**Point defects in crystals that contain oxygen compared by maximum gap near the Fermi level and maximum atomic spin moment**

The maximum gap near the Fermi level and maximum atomic spin moment of 9 point defects in crystals that contain oxygen were calculated with mBEEF in VASP and are gathered in the table that follows. Structural relaxation was done separately, with r2SCAN, prior to the calculations reported here.

| crystal | crystal structure | defect | max. gap near the Fermi level (eV) | max. spin moment of an atom (μB) |
|---|---|---|---|---|
| LaY2Sc3O9 | Cm | Ca-doped, cell of 30 atoms | 3.6 | 0.550 |
| LiNbO3 | R3c | Si-doped, cell of 40 atoms | 3.1 | 0.420 |
| Mg2VO3 | Immm | S-doped, cell of 36 atoms | 2.2 | 2.603 |
| HfWO5 | Cc | Ta-doped, cell of 28 atoms | 2.2 | 0.610 |
| In2Ge2O7 | Fd-3m | Ga-doped, cell of 44 atoms | 1.9 | 0.071 |
| ZnO | rock salt | Zn vacancy, cell of 31 atoms | 1.7 | 0.140 |
| SrSnO3 | Imma | 4.17% P | 0.8 | 0.353 |
| Cu2GeO4 | I4_1/amd | S-doped, cell of 28 atoms | 0.6 | 0.681 |
| Bi2SeO2 | I4/mmm | Co-doped, cell of 25 atoms | 0.6 | 1.690 |

Across these crystals, knowing the maximum gap near the Fermi level says little about the maximum atomic spin moment.